For 7 films with (111) faces we calculated the work function and density of states near the Fermi level with revPBE, using SIESTA, and collected the results in the table below. The atomic positions and cell shapes were taken from a prior relaxation with PBE.

```
crystal	crystal structure	film	work function (eV)	DOS within 0.2 eV of the Fermi level (states/eV per atom)
Fe5Ni9Pt6(111)	–	10 Å, Pt at the surface	5.1	0.74
Fe5Ni9Pd6(111)	–	10 Å, Pd at the surface	4.9	0.76
Co3W(111)	Cu3Au type	8.3 Å	4.7	1.03
Fe5Co6Ni9(111)	–	10 Å, Co at the surface	4.6	0.91
FeNi3(111)	–	10 Å, Ni at the surface	4.6	0.81
Ti3Sn(111)	Cu3Au type	4.8 Å	3.7	2.01
Mo(111)	bcc	7.3 Å	3.5	0.95
```

As a rule, the density of states near the Fermi level is lower where the work function is larger. This is a tendency, not a strict law. Co3W(111) and Fe5Co6Ni9(111) go against this tendency. Co3W(111) has the larger work function of the two (4.7 eV against 4.6 eV), yet its density of states near the Fermi level (1.03 states/eV per atom) is higher than that of Fe5Co6Ni9(111) (0.91 states/eV per atom).